### Maximum zone-centre phonon frequency without LO shift and density of states near the Fermi level of crystals that contain carbon, calculated values

The table below lists the maximum zone-centre phonon frequency without LO shift and density of states near the Fermi level of 14 crystals that contain carbon. I calculated all values with HSE06 in the unnamed plane-wave code.

```
crystal           max. phonon at Γ, no LO shift (cm⁻¹)  DOS within 0.2 eV of the Fermi level (states/eV per atom)
Ti3VC4 (I4/mmm)                                    711                                                      0.223
Hf2TaC3 (I4/mmm)                                   679                                                      0.166
Ni6Cu2C (Fm-3m)                                    652                                                      0.321
HfTiC2 (R-3m)                                      732                                                      0.100
TaV3C4 (Pm-3m)                                     791                                                      0.406
MoC (P6_3/mmc)                                     726                                                      0.271
TiV2C (Cmcm)                                       565                                                      0.462
Mo2C (CdI2 type)                                   631                                                      0.379
WMoSi2C4 (P3m1)                                    840                                                      0.267
NbV3C4 (Pm-3m)                                     764                                                      0.404
NbV2C (Cmcm)                                       581                                                      0.281
Ta2NbSiC4 (P3m1)                                   757                                                      0.168
ZrC (rock salt)                                    408                                                      0.105
Zr2VC3 (P-3m1)                                     674                                                      0.286
```

- No clear tendency links the density of states near the Fermi level to the maximum zone-centre phonon frequency without LO shift among these crystals.
- Although HfTiC2 and MoC have nearly equal maximum zone-centre phonon frequencies without LO shift, 732 cm⁻¹ and 726 cm⁻¹, their densities of states near the Fermi level of 0.100 states/eV per atom and 0.271 states/eV per atom are clearly different.
- Averaged over the 6 crystals that contain vanadium, the density of states near the Fermi level is 0.344 states/eV per atom. The remaining crystals average 0.222 states/eV per atom.
- In this table TiV2C has the highest density of states near the Fermi level, 0.462 states/eV per atom, and HfTiC2 the lowest, 0.100 states/eV per atom.